# Values of effective electron mass and minimum direct gap in crystals of four elements

For 6 crystals of four elements I have put together the effective electron mass and minimum direct gap below. None of these numbers are measured. They come from PBE+D4 calculations run in VASP. For the crystal structures, a relaxation with another method, PBE+D3(BJ), was done first. The mean atomic mass is fixed by the formula, so it is not something the calculations produced.

| crystal | structure | mean atomic mass (u) | electron mass (mₑ) | minimum direct gap (eV) |
|---|---|---|---|---|
| BiSbS2I2 | Pmn2_1 | 108.1 | 0.33 | 1.6 |
| BiSbSe2I2 | P2_1/m | 123.7 | 0.28 | 1.4 |
| Ga2In2Se3S | P3m1 | 79.8 | 0.10 | 0.6 |
| Ga3InSe3S | P3m1 | 74.1 | 0.12 | 0.6 |
| GaIn3Se3S | Cm | 85.4 | 0.10 | 0.5 |
| Ga4TeSe2S | P3m1 | 74.6 | 0.12 | 0.3 |

- The 3 crystals that contain indium have a mean effective electron mass of 0.11 mₑ, the others one of 0.24 mₑ.
- There is a tendency for a larger effective electron mass to go with a larger minimum direct gap. It is a tendency, not a strict rule.
- Compare Ga4TeSe2S with Ga2In2Se3S: the effective electron mass is 0.12 mₑ for Ga4TeSe2S and 0.10 mₑ for Ga2In2Se3S, so Ga4TeSe2S has the larger effective electron mass. Even so, its minimum direct gap of 0.3 eV is smaller than the 0.6 eV of Ga2In2Se3S.